# Density and volume per atom of crystals of the NiAs type

CP2K was used to calculate density and volume per atom at the PBE level for 20 crystals of the NiAs type, and the table reports the values obtained. Mean atomic masses are obtained from the formulas, not from the calculations.

| crystal | density (g/cm³) | mean atomic mass (u) | volume per atom (Å³) |
|---|---|---|---|
| AlN | 4.0 | 20 | 8.6 |
| SiC | 4.0 | 20 | 8.4 |
| SiGe | 4.5 | 50 | 18.6 |
| VP | 5.1 | 41 | 13.4 |
| ScTe | 5.6 | 86 | 25.7 |
| YN | 5.6 | 51 | 15.1 |
| VN | 6.2 | 32 | 8.7 |
| ZrGe | 6.3 | 82 | 21.7 |
| GeSb | 6.4 | 97 | 25.4 |
| MnSb | 6.9 | 88 | 21.2 |
| PbS | 7.2 | 120 | 27.6 |
| PdSe | 8.1 | 93 | 18.9 |
| NbN | 8.2 | 53 | 10.8 |
| NiSb | 8.3 | 90 | 18.1 |
| PdSb | 8.7 | 114 | 21.7 |
| HfGe | 9.9 | 126 | 21.0 |
| PdBi | 11.0 | 158 | 23.7 |
| PtSb | 12.1 | 158 | 21.8 |
| PtSn | 12.3 | 157 | 21.2 |
| ZnPt | 12.4 | 130 | 17.4 |

Crystals with a higher mean atomic mass mostly have a higher density as well. The tendency does not hold for GeSb compared with NbN. Although the mean atomic mass of GeSb is higher (97 u against 53 u), its density, 6.4 g/cm³, is lower than the 8.2 g/cm³ of NbN. GeSb is less dense than NbN although its atoms are heavier. The reason is the larger volume per atom of GeSb: 25.4 Å³ against 10.8 Å³. Since density is mean atomic mass divided by volume per atom, the larger volume more than offsets the higher mass. Mean density: 12.3 g/cm³ for the 3 crystals that contain platinum, 6.8 g/cm³ for the remaining crystals.